Results for crystals of space group P31m: shear modulus, transverse speed of sound and formation energy

Below are the shear modulus, transverse speed of sound and formation energy of 19 crystals of space group P31m. They were calculated with UPET 0.3.1, using PET-MAD-S 1.6. The mean atomic mass required no calculation. It was determined from the formula of each crystal.

| crystal | mean atomic mass (u) | shear modulus (GPa) | transverse speed of sound (km/s) | formation energy (eV/atom) |
|---|---|---|---|---|
| Sc5AlN6 | 27.98 | 71 | 4.4 | -1.9679 |
| Al5GaN6 | 24.06 | 124 | 5.7 | -1.4854 |
| Al3Ga2BN6 | 26.27 | 138 | 5.6 | -1.1761 |
| TaNbN | 95.95 | 98 | 2.9 | -1.0546 |
| Mg3Zn5CdSe9 | 67.94 | 23 | 2.2 | -1.0478 |
| Mg3Zn6Cd3Se11S | 70.97 | 21 | 2.1 | -0.9762 |
| Ta4CN | 124.97 | 128 | 2.9 | -0.8803 |
| ScAl2In3N6 | 43.95 | 72 | 3.6 | -0.8590 |
| Al6P5N | 27.56 | 56 | 4.8 | -0.7832 |
| Al2InB3N6 | 23.77 | 80 | 4.2 | -0.7205 |
| Al5GaP6 | 32.54 | 48 | 4.3 | -0.6942 |
| Al5GaAs6 | 54.51 | 40 | 3.2 | -0.5759 |
| Al3GaIn2P6 | 47.18 | 41 | 3.4 | -0.5587 |
| Al6Sb2As3P | 55.10 | 36 | 3.1 | -0.4775 |
| YIn5N6 | 62.25 | 48 | 2.7 | -0.3795 |
| AlB5P5N | 20.83 | 133 | 6.7 | -0.3577 |
| Al5GaSb6 | 77.93 | 28 | 2.5 | -0.2473 |
| Al3Ga2InSb6 | 88.81 | 27 | 2.3 | -0.2346 |
| SiGe6Sn5 | 88.12 | 32 | 2.4 | 0.0441 |

A higher transverse speed of sound generally went together with a higher shear modulus. Al5GaP6 and Ta4CN did not follow this tendency. Al5GaP6 had the higher transverse speed of sound of the two (4.3 km/s against 2.9 km/s), but its shear modulus of 48 GPa was lower than the 128 GPa of Ta4CN. Averaged over the 10 crystals that contain nitrogen, the shear modulus was 95 GPa. For the remaining crystals the mean was 33 GPa.

It was not shown by calculations of this kind that all of these crystals can be made, and some exist only on paper.